Elastic constant C33, estimated Vickers hardness and Poisson's ratio of crystals that contain antimony from calculation

Using UPET 0.3.1 with PET-MAD-S 1.6, we calculated the elastic constant C33, estimated Vickers hardness and Poisson's ratio of 16 crystals that contain antimony, and the results are collected in the table.

| crystal | structure | C33 (GPa) | estimated Vickers hardness (GPa) | Poisson's ratio |
|---|---|---|---|---|
| GaInSb2 | P3m1 | 95.4 | 3.7 | 0.2662 |
| In5Sb2As2P | R3m | 96.0 | 3.5 | 0.3014 |
| Al3In3Sb4As2 | P3m1 | 96.0 | 3.7 | 0.2900 |
| Al2SbP | P-4m2 | 97.2 | 5.4 | 0.2620 |
| Al5GaSb6 | P31m | 106.8 | 4.2 | 0.2705 |
| Ga5InSb4As2 | P3m1 | 108.4 | 4.6 | 0.2535 |
| GaIn5SbAs5 | P3m1 | 112.4 | 3.9 | 0.2928 |
| Al3Ga3Sb5As | P3m1 | 116.7 | 4.7 | 0.2580 |
| AlInSbP | P3m1 | 120.9 | 4.2 | 0.2884 |
| Al2GaSbAs2 | P3m1 | 124.4 | 5.3 | 0.2551 |
| Al3SbAsP | P3m1 | 135.1 | 5.4 | 0.2645 |
| Al3SbP2 | P3m1 | 141.8 | 5.5 | 0.2707 |
| Ga4SbAs2P | P3m1 | 145.2 | 6.0 | 0.2395 |
| Al6SbAs3P2 | P3m1 | 149.0 | 5.8 | 0.2633 |
| B4Sb2AsP | P-42m | 242.6 | 15.9 | 0.1729 |
| B4SbAs2P | R3m | 330.0 | 17.1 | 0.1700 |

Among all entries, B4SbAs2P shows the highest elastic constant C33 (330.0 GPa) and GaInSb2 the lowest (95.4 GPa). Across the table, estimated Vickers hardness mostly increases along with elastic constant C33, so a higher elastic constant C33 tends to mean a higher estimated Vickers hardness. For AlInSbP (elastic constant C33 120.9 GPa, estimated Vickers hardness 4.2 GPa) and Al2SbP (elastic constant C33 97.2 GPa, estimated Vickers hardness 5.4 GPa), the tendency fails: the higher elastic constant C33 belongs to AlInSbP, yet its estimated Vickers hardness is lower.